Calculated ionisation energy and band gap across films that contain tellurium

We run GPAW 26.7.0 with PBEsol on 16 films that contain tellurium and report their calculated ionisation energy and band gap in the table.

| crystal | crystal structure | film | ionisation energy (eV) | band gap (eV) |
|---|---|---|---|---|
| ZnTe(11-20) | wurtzite | 4.3 Å | 5.63 | 2.76 |
| Cs2TeCl6(111) | Fm-3m | 18.1 Å | 6.02 | 2.62 |
| AlAgTe2(11-20) | P3m1 | 4.4 Å | 5.60 | 2.25 |
| KAlTe2(101) | I4/mcm | 5.3 Å | 4.55 | 2.24 |
| MgCdTe2(11-20) | P3m1 | 9.1 Å | 5.68 | 2.06 |
| Zn3TeSeS(100) | Imm2 | 6.1 Å | 5.26 | 1.47 |
| Sc2TeSeO(11-20) | R3m | 5.5 Å | 5.08 | 1.33 |
| ZnCd2Te3(010) | Imm2 | 20.2 Å | 5.15 | 1.11 |
| Cd2Hg3Te4Se(100) | Imm2 | 9.1 Å | 5.13 | 0.89 |
| LiSbTe2(10-10) | P-3m1 | 14.8 Å | 4.97 | 0.80 |
| Te8S(100) | C2 | 7.4 Å | 4.84 | 0.77 |
| SrPbTe2(110) | – | 9 Å, Pb at the surface | 5.08 | 0.76 |
| HfGeTe4(110) | Cmc2_1 | 7.7 Å | 4.85 | 0.63 |
| CdTe(10-10) | P3_121 | 17.0 Å | 4.65 | 0.53 |
| KAg2SbTe4(100) | I-42m | 14.6 Å | 4.12 | 0.46 |
| Al2TeC(11-20) | R3m | 9.1 Å | 4.46 | 0.42 |

Where the band gap is larger, the ionisation energy is usually higher too. One exception involves KAlTe2(101) and SrPbTe2(110). The band gap of KAlTe2(101) is larger (2.24 eV against 0.76 eV), but its ionisation energy is lower (4.55 eV against 5.08 eV). At 6.02 eV, the ionisation energy of Cs2TeCl6(111) exceeds that of every other crystal here, and at 4.12 eV, the ionisation energy of KAg2SbTe4(100) falls below all the rest.